Crystals that contain sulfur: calculated density, volume per atom and minimum direct gap

The table below gives the density, volume per atom and minimum direct gap for 9 crystals that contain sulfur, all of them calculated with LDA in CP2K.

| crystal | density (g/cm³) | volume per atom (Å³) | minimum direct gap (eV) |
|---|---|---|---|
| Pb4TeSeS2 (P3m1) | 6.69 | 34.1 | 1.1 |
| Bi2Sb2Te3S3 (Cm) | 6.79 | 27.9 | 0.2 |
| Mg4Pb4SeS7 (Cm) | 4.89 | 26.1 | 1.5 |
| MgCd2S3 (P6_3mc) | 4.02 | 23.8 | 1.4 |
| Mg3ZnS4 (Cm) | 2.58 | 21.5 | 2.7 |
| Mg3Se2S (P-3m1) | 3.80 | 19.2 | 2.4 |
| Mo2Se3S (Imm2) | 6.72 | 19.0 | 1.1 |
| ZrS2 (Pca2_1) | 4.54 | 19.0 | 1.0 |
| Mo2SeS3 (C2/m) | 5.77 | 17.6 | 1.4 |

I observe a general tendency for the density to be lower in crystals whose minimum direct gap is larger, with some exceptions. I find a departure from this tendency in Mo2SeS3 and ZrS2. The minimum direct gap is 1.4 eV for Mo2SeS3 and 1.0 eV for ZrS2, so it is larger for Mo2SeS3, yet the density of Mo2SeS3, 5.77 g/cm³, is higher than the 4.54 g/cm³ of ZrS2.

I note that such calculations cannot tell whether each of these crystals can actually be made, and some exist only as hypothetical structures.